# Results for crystals that contain tungsten: density and volume per atom

For 13 crystals that contain tungsten, the density and volume per atom were calculated with PBEsol, using VASP. The values are collected below. Unlike the other columns, the mean atomic mass comes from the formula, not from the calculations.

```
crystal,structure,mean atomic mass (u),density (g/cm³),volume per atom (Å³)
WO3,P4/nmm,58,6.91,13.93
W7S16,P1,78,7.04,18.45
SrEuMgWO6,F-43m,54,7.35,12.29
WSe2,rutile,114,9.02,20.97
WSe2,CdI2 type,114,9.05,20.91
WTe,zinc blende,156,9.43,27.43
MgW,Pmma,104,9.95,17.37
WO2,P4_2/mnm,72,10.86,11.00
LiW,CsCl type,95,12.36,12.82
WS,NiAs type,108,12.70,14.11
Fe3W,Cu3Au type,88,12.83,11.37
WBi,rock salt,196,14.53,22.44
RuW,WC type,142,16.22,14.58
```

In most cases a crystal whose volume per atom is larger than another's also has a mean atomic mass that is higher. One case against the tendency: WO3 has a volume per atom of 13.93 Å³ and Fe3W one of 11.37 Å³, but the mean atomic mass of WO3 (58 u) is lower than that of Fe3W (88 u).

A further case is W7S16 compared with WS. Although W7S16 has the larger volume per atom of the two, at 18.45 Å³ against 14.11 Å³, it shows the lower mean atomic mass, 78 u against 108 u. Averaged over the 3 crystals that contain oxygen, the volume per atom is 12.41 Å³. Over the rest it is 18.05 Å³. The volume per atom ranges from 11.00 Å³ for WO2 up to 27.43 Å³ for WTe.